### Computed Fermi velocity, volume per atom and density of states near the Fermi level for crystals of space group P6/mmm

The table that follows gathers 9 crystals of space group P6/mmm together with their Fermi velocity, volume per atom and density of states near the Fermi level. The values are not measured but calculated, with TPSS as implemented in VASP. The mean atomic mass is derived from the formula of each crystal and not from the calculations.

| crystal | mean Fermi velocity (×10⁵ m/s) | mean atomic mass (u) | volume per atom (Å³) | DOS within 0.2 eV of the Fermi level (states/eV per atom) |
|---|---|---|---|---|
| BaSi2 | 5.7 | 64.5 | 24.705 | 0.579 |
| BaSb2 | 4.9 | 127.0 | 36.068 | 0.564 |
| LaGa2 | 4.9 | 92.8 | 23.514 | 0.529 |
| TlBi2 | 10.6 | 207.4 | 31.732 | 0.474 |
| CaGa2 | 5.8 | 59.8 | 22.692 | 0.470 |
| SrGa2 | 5.4 | 75.7 | 25.730 | 0.450 |
| TlAs2 | 9.9 | 118.1 | 22.963 | 0.447 |
| NbB2 | 8.2 | 38.2 | 9.308 | 0.341 |
| BaC2 | 7.8 | 53.8 | 12.421 | 0.265 |

The density of states near the Fermi level ranges from 0.265 states/eV per atom for BaC2 to 0.579 states/eV per atom for BaSi2. There is a tendency, though not a strict one, for the volume per atom to increase with the density of states near the Fermi level. Consider BaSi2 and TlBi2. The density of states near the Fermi level is 0.579 states/eV per atom for BaSi2 and 0.474 states/eV per atom for TlBi2, so BaSi2 has the higher density of states near the Fermi level. Its volume per atom, however, is smaller: 24.705 Å³, as against 31.732 Å³. LaGa2 and SrGa2 also run against the tendency: the density of states near the Fermi level is 0.529 states/eV per atom for LaGa2 and 0.450 states/eV per atom for SrGa2, yet the volume per atom is 23.514 Å³ for LaGa2 and 25.730 Å³ for SrGa2, so the volume per atom of LaGa2 is smaller.